# On the volume per atom, maximum atomic spin moment and formation energy of crystals of space group P6/mmm

For 9 crystals of space group P6/mmm, the table gives the volume per atom, maximum atomic spin moment and formation energy as calculated with PBEsol in VASP 6.6.1.

| crystal | volume per atom (Å³) | max. spin moment of an atom (μB) | formation energy (eV/atom) |
|---|---|---|---|
| CoRuSn2 | 18.025 | 0.79 | -0.0507 |
| CaNi5 | 13.149 | 0.46 | -0.0874 |
| GdRu3Si2 | 15.824 | 6.81 | -0.6664 |
| LaMn3Si2 | 15.098 | 1.92 | -0.3969 |
| HfMn6Ga6 | 13.423 | 1.40 | -0.2092 |
| TiCo6Si6 | 11.392 | 0.24 | -0.6691 |
| YNi3Rh2 | 14.400 | 0.17 | -0.2730 |
| AgRu3Si2 | 15.301 | 0.59 | 0.1419 |
| EuAg2Au3 | 20.255 | 6.58 | -0.3447 |

Of the crystals in the table, EuAg2Au3 has the largest volume per atom, 20.255 Å³, and TiCo6Si6 the smallest volume per atom, 11.392 Å³. As a tendency, the volume per atom is larger in those crystals whose maximum atomic spin moment is larger. The tendency does not hold for CaNi5 and YNi3Rh2. Although CaNi5 has a larger maximum atomic spin moment (0.46 μB, compared with 0.17 μB), its volume per atom is smaller: 13.149 Å³ against 14.400 Å³.